The table lists 6 films that contain hafnium with their band gap, surface energy, electron affinity and ionisation energy, calculated with PBEsol in GPAW 26.7.0.

```
crystal        crystal structure    film  band gap (eV)  surface energy (J/m²)  electron affinity (eV)  ionisation energy (eV)
HfC(110)             zinc blende  14.1 Å          0.151                  2.135                     3.0                     3.2
BaHfTe3(100)                Pnma   4.0 Å          0.279                  0.683                     4.4                     4.6
BaHfN2(11-20)                R3m   3.6 Å          1.022                  0.559                     2.2                     3.2
HfPbO3(001)                 Pnma   8.7 Å          1.902                  1.211                     3.5                     5.4
Hf2In2O7(010)               C2/m  13.5 Å          2.631                  0.891                     4.4                     7.0
HfTiO4(010)                   Pc  14.2 Å          2.713                  1.069                     4.8                     7.5
```

The electron affinity of HfTiO4(010), 4.8 eV, is the largest electron affinity in the table. At the other end stands BaHfN2(11-20) with 2.2 eV. As a rule, the electron affinity rises with the ionisation energy in this table. Against the tendency, the electron affinity of HfPbO3(001) is smaller than that of BaHfTe3(100) (3.5 eV against 4.4 eV), although HfPbO3(001) has the higher ionisation energy (5.4 eV against 4.6 eV). Split by whether they contain oxygen, the crystals give mean electron affinities of 4.2 eV (3 crystals) and 3.2 eV (the rest).